Minimum direct gap and electron affinity of films with (11-20) faces

For 11 films with (11-20) faces, minimum direct gap and electron affinity were calculated with r2SCAN+D3(BJ) in the unnamed code and are tabulated below.

| crystal | crystal structure | film | minimum direct gap (eV) | electron affinity (eV) |
|---|---|---|---|---|
| MgZn2N2(11-20) | P-3m1 | 8.3 Å | 0.423 | 4.4 |
| ScInN2(11-20) | R-3m | 11.5 Å | 0.651 | 3.5 |
| Mg3N2(11-20) | R-3c | 8.1 Å | 0.751 | 2.2 |
| GaInS3(11-20) | R3c | 6.4 Å | 1.655 | 4.9 |
| Zn2BeTeSe2(11-20) | P3m1 | 6.0 Å | 2.472 | 3.7 |
| CdCN2(11-20) | R-3m | 12.3 Å | 2.565 | 2.5 |
| InBiO3(11-20) | R3c | 11.7 Å | 2.725 | 3.5 |
| Zn2SeS(11-20) | P3m1 | 3.9 Å | 3.451 | 3.0 |
| Ca2SF2(11-20) | P-3m1 | 9.7 Å | 3.576 | 1.2 |
| RbSrCO3F(11-20) | P-6m2 | 13.2 Å | 4.312 | 1.3 |
| LiTaO3(11-20) | R3c | 5.1 Å | 4.457 | 2.1 |

Minimum direct gap and electron affinity tend to move in opposite directions across the table. The trend does not hold for InBiO3(11-20) and Mg3N2(11-20): with a larger minimum direct gap (2.725 eV against 0.751 eV), InBiO3(11-20) has a larger electron affinity (3.5 eV against 2.2 eV).

GaInS3(11-20) likewise departs from the trend relative to ScInN2(11-20), combining a larger minimum direct gap (1.655 eV vs. 0.651 eV) with a larger electron affinity (4.9 eV vs. 3.5 eV). Among these crystals, GaInS3(11-20) shows the largest electron affinity and Ca2SF2(11-20) the smallest, with 4.9 eV and 1.2 eV. The 3 crystals that contain indium have a mean electron affinity of 4.0 eV, against 2.6 eV for the rest.